### Computed mean nearest-neighbour distance and surface energy of films that contain tantalum

Each row holds one of 14 films that contain tantalum. The columns give the mean nearest-neighbour distance and surface energy, calculated with PET-MAD-S 1.6 in UPET 0.3.1.

<table>
<tr><th>crystal</th><th>crystal structure</th><th>film</th><th>mean nearest-neighbour distance (Å)</th><th>surface energy (J/m²)</th></tr>
<tr><td>TaNbN2(100)</td><td>Imm2</td><td>7.3 Å</td><td>2.1393</td><td>3.386</td></tr>
<tr><td>TaGa3(100)</td><td>I4/mmm</td><td>3.8 Å</td><td>2.6124</td><td>1.679</td></tr>
<tr><td>TaIrSi(010)</td><td>Pnma</td><td>7.6 Å</td><td>2.4478</td><td>2.929</td></tr>
<tr><td>Ta2O5(010)</td><td>Cmmm</td><td>19.4 Å</td><td>1.9296</td><td>0.766</td></tr>
<tr><td>TaWN2(010)</td><td>Pmc2_1</td><td>5.8 Å</td><td>2.1079</td><td>2.702</td></tr>
<tr><td>TaC(110)</td><td>zinc blende</td><td>15.3 Å</td><td>2.0603</td><td>2.495</td></tr>
<tr><td>MgTa2O6(001)</td><td>P4_2/mnm</td><td>18.5 Å</td><td>1.9361</td><td>2.272</td></tr>
<tr><td>Ta5NbN6(10-10)</td><td>P-62m</td><td>13.5 Å</td><td>2.0523</td><td>3.202</td></tr>
<tr><td>TiTaCN(11-20)</td><td>R3m</td><td>9.2 Å</td><td>2.0944</td><td>3.300</td></tr>
<tr><td>TaAlRu2(110)</td><td>P4/mmm</td><td>8.8 Å</td><td>2.6105</td><td>2.743</td></tr>
<tr><td>HfTaSi(010)</td><td>Pnma</td><td>7.2 Å</td><td>2.6269</td><td>2.793</td></tr>
<tr><td>TaNb2CN2(010)</td><td>Imm2</td><td>4.4 Å</td><td>2.1418</td><td>1.411</td></tr>
<tr><td>TiTaSi4(110)</td><td>C2/m</td><td>6.8 Å</td><td>2.4711</td><td>2.172</td></tr>
<tr><td>TaRe2(110)</td><td>I4/mmm</td><td>6.7 Å</td><td>2.6524</td><td>2.895</td></tr>
</table>

The mean nearest-neighbour distance varies without a clear pattern when the crystals are compared by surface energy. TaWN2(010) and TaAlRu2(110) have nearly the same surface energy, at 2.702 J/m² and 2.743 J/m². Their values of the mean nearest-neighbour distance differ clearly, at 2.1079 Å and 2.6105 Å.